Maximum shift of a host atom and defect formation energy of selected point defects in crystals that contain hydrogen

The table lists the maximum shift of a host atom and defect formation energy of 11 point defects in crystals that contain hydrogen, calculated with PET-OMat-S in UPET.

| crystal | crystal structure | defect | max. shift of a host atom (Å) | defect formation energy (eV) |
|---|---|---|---|---|
| Zr4H7O | P-43m | Zr interstitial, cell of 25 atoms | 1.0 | 6.1 |
| CaMgH4 | P2_1/m | Ca vacancy, cell of 23 atoms | 1.9 | 3.2 |
| LaScH4 | R-3m | Sc vacancy, cell of 23 atoms | 0.4 | 3.2 |
| Ca3SnH2 | Cmcm | Sn vacancy, cell of 23 atoms | 0.1 | 2.9 |
| CaMg3H8 | Immm | Mg vacancy (site 2 of 2), cell of 23 atoms | 0.8 | 2.9 |
| RbH | rock salt | Rb vacancy, cell of 31 atoms | 0.2 | 1.3 |
| AcH2 | fluorite | H vacancy, cell of 47 atoms | 0.0 | 1.3 |
| RbGaSbH | P3m1 | Ne interstitial, cell of 37 atoms | 0.3 | 0.9 |
| TiH | rock salt | H vacancy, cell of 53 atoms | 0.0 | 0.7 |
| LuH2 | fluorite | H vacancy, cell of 23 atoms | 0.0 | 0.2 |
| YHSe | P-6m2 | Li interstitial, cell of 25 atoms | 0.1 | 0.2 |

On the whole, the maximum shift of a host atom is larger where the defect formation energy is higher. The tendency does not hold for the Sn vacancy in Ca3SnH2 and the Ne interstitial in RbGaSbH. Although the Sn vacancy in Ca3SnH2 has the higher defect formation energy of the two (2.9 eV, 0.9 eV), its maximum shift of a host atom of 0.1 Å is smaller than the 0.3 Å of the Ne interstitial in RbGaSbH.

We treat the defects as neutral. Their energies refer to exchange of atoms with the pure elements.